Effective hole mass, effective electron mass and band gap of crystals that contain indium

The table below gives the effective hole mass, effective electron mass and band gap of 6 crystals that contain indium, calculated with MS2 in VASP. These calculations start from structures that had already been relaxed with PBEsol.

| crystal | hole mass (mₑ) | electron mass (mₑ) | band gap (eV) |
|---|---|---|---|
| Sc2GaIn2N5 (Cm) | 0.5 | 0.195 | 1.836 |
| AlGa4InN6 (P3m1) | 0.6 | 0.158 | 1.101 |
| AlIn3SbP3 (R3m) | 0.2 | 0.123 | 0.645 |
| LiIn2CuSe4 (I-4) | 0.3 | 0.116 | 0.754 |
| AlInSbP (P3m1) | 0.2 | 0.107 | 0.476 |
| AlGaIn2N4 (P3m1) | 0.3 | 0.093 | 0.502 |

As a rule, the band gap is larger where the effective electron mass is larger, though the trend is not strict. Compare AlIn3SbP3 with LiIn2CuSe4: the effective electron mass is 0.123 mₑ for AlIn3SbP3 and 0.116 mₑ for LiIn2CuSe4, so AlIn3SbP3 has the larger effective electron mass. Its band gap, however, is smaller, 0.645 eV against 0.754 eV. The mean band gap is 1.146 eV among the 3 crystals that contain gallium and 0.625 eV among those that do not.